## Table of electron affinity and minimum direct gap for films that contain oxygen

Table below has 10 films that contain oxygen. Columns: electron affinity and minimum direct gap. All values calculated with rev-vdW-DF2 in VASP 6.6.1. Geometry came from an earlier relaxation with r2SCAN, not with the method used here.

```
crystal        crystal structure    film  electron affinity (eV)  minimum direct gap (eV)
ZnCdO2(11-20)               P3m1  10.1 Å                    5.26                    0.635
CdGeO3(11-20)               R-3c   5.3 Å                    5.21                    1.201
GeSnO4(010)                 Cmmm   6.6 Å                    6.49                    1.394
SnSiO4(010)                 Cmmm   9.7 Å                    5.79                    1.437
Zn3SO2(110)               Cmc2_1  10.2 Å                    4.84                    1.706
Ta2O5(010)                  Pmmn  13.0 Å                    4.77                    2.056
Ga2O3(0001)                 R-3c   6.7 Å                    4.18                    3.073
CaMoO4(001)               I4_1/a  11.3 Å                    4.28                    3.307
ZrHfO4(010)                   Pc  15.7 Å                    3.75                    3.741
Sc2O3(100)                  C2/m  22.5 Å                    3.01                    3.778
```

The minimum direct gap of Sc2O3(100) is the largest here, 3.778 eV. That of ZnCdO2(11-20) is the smallest, 0.635 eV. Where the electron affinity is larger, the minimum direct gap is mostly smaller.

GeSnO4(010) is an exception with respect to ZnCdO2(11-20). Its electron affinity is larger (6.49 eV against 5.26 eV), but its minimum direct gap is larger (1.394 eV against 0.635 eV). Same for SnSiO4(010) and CdGeO3(11-20). SnSiO4(010) has the larger electron affinity, 5.79 eV against 5.21 eV. Its minimum direct gap of 1.437 eV is still larger than the 1.201 eV of CdGeO3(11-20).